Table of mean nearest-neighbour distance, effective electron mass and band gap for crystals that contain lithium

This table holds calculated values of the mean nearest-neighbour distance, effective electron mass and band gap for 17 crystals that contain lithium. The calculations were done in SIESTA at the vdW-DF-C09 level. The mean atomic mass is simply worked out from the formula, so it is not a result of the calculations.

| crystal | structure | mean nearest-neighbour distance (Å) | electron mass (mₑ) | mean atomic mass (u) | band gap (eV) |
|---|---|---|---|---|---|
| LiIn2AgTe4 | I-4 | 2.7607 | 0.10 | 106.9 | 0.81 |
| LiBiSe2 | R-3m | 2.8344 | 0.18 | 93.5 | 0.97 |
| Li2SnTe3 | Imm2 | 2.7235 | 0.25 | 85.9 | 0.34 |
| LiBiS2 | Amm2 | 2.5938 | 0.47 | 70.0 | 0.62 |
| KLiTe | P4/nmm | 3.0713 | 0.24 | 57.9 | 2.59 |
| Li2Te | antifluorite | 2.8231 | 0.36 | 47.2 | 2.89 |
| Sr3Li4PbN4 | I-42m | 2.1755 | 1.06 | 46.2 | 0.66 |
| Li2TaSbO6 | R3 | 1.9718 | 0.70 | 41.3 | 2.66 |
| Li2TaSbO6 | R-3 | 1.9657 | 0.62 | 41.3 | 2.62 |
| Li2ZnSnS4 | I-42m | 2.3788 | 0.26 | 40.8 | 1.66 |
| LiInO2 | P6_3/mmc | 1.9056 | 0.30 | 38.4 | 1.76 |
| Li2Se | antifluorite | 2.6000 | 0.38 | 31.0 | 3.21 |
| Li2VSbO6 | R-3 | 1.9009 | 1.02 | 28.3 | 1.57 |
| Li2SbPO6 | R-3 | 1.7967 | 0.65 | 26.3 | 1.95 |
| Li6NbAsO8 | P2 | 1.9484 | 1.31 | 21.1 | 2.84 |
| LiScO2 | P6_3/mmc | 1.8707 | 0.56 | 21.0 | 3.72 |
| LiSiNO | Pca2_1 | 1.7315 | 0.48 | 16.3 | 5.39 |

- The mean nearest-neighbour distance ranges from 1.7315 Å for LiSiNO up to 3.0713 Å for KLiTe.
- Crystals with a larger mean nearest-neighbour distance mostly have a higher mean atomic mass as well, although this is a tendency rather than a strict rule.
- Compare Li2Se with Li2TaSbO6 (R3). Although the mean nearest-neighbour distance of Li2Se (2.6000 Å) is larger than that of Li2TaSbO6 (R3) (1.9718 Å), the mean atomic mass of Li2Se (31.0 u) is lower than that of Li2TaSbO6 (R3) (41.3 u).
- Although LiBiSe2 and Li2Te share nearly the same mean nearest-neighbour distance, 2.8344 Å and 2.8231 Å, they differ clearly in mean atomic mass, which is 93.5 u for LiBiSe2 and 47.2 u for Li2Te.